For 12 crystals of space group P4mm, the formation energy and density were calculated with LDA in CP2K. The values are collected in the following table. The mean atomic mass follows from the chemical formula, so it does not depend on the calculations.

```
crystal	mean atomic mass (u)	formation energy (eV/atom)	density (g/cm³)
MgGeO3	28.99	-2.1032	4.434
Rb2Ca2SbAs	74.63	-0.8748	3.505
Mg3ZnO4	25.29	-2.0397	2.893
CuSnS2	61.59	-0.2517	5.341
Al2CuAg	56.34	-0.0492	6.447
Ga2BiSb	117.55	0.0553	7.824
CsTi2PC	54.33	-0.4353	3.912
Y2ScAlN4	38.22	-1.8942	5.257
Zr3Ti3In2C2	67.09	-0.5887	6.805
Cd3SnTeSe3	102.56	-0.3785	7.089
AgSn	113.29	0.0971	9.063
RbTi2PC	44.84	-0.4281	3.403
```

A crystal with a higher density usually also has a higher mean atomic mass, with some exceptions. The trend does not hold for Al2CuAg and Rb2Ca2SbAs. Although the density of Al2CuAg is higher, at 6.447 g/cm³ compared with 3.505 g/cm³, its mean atomic mass is lower: 56.34 u against 74.63 u. Density equals mean atomic mass over volume per atom, so the larger volume per atom of Rb2Ca2SbAs, 35.36 Å³ against 14.51 Å³ for Al2CuAg, makes it the less dense crystal despite its heavier atoms. The highest density in the table belongs to AgSn (9.063 g/cm³), the lowest to Mg3ZnO4 (2.893 g/cm³). Of the crystals in the table, 3 contain tin. Their mean density is 7.164 g/cm³, against 4.942 g/cm³ for the others.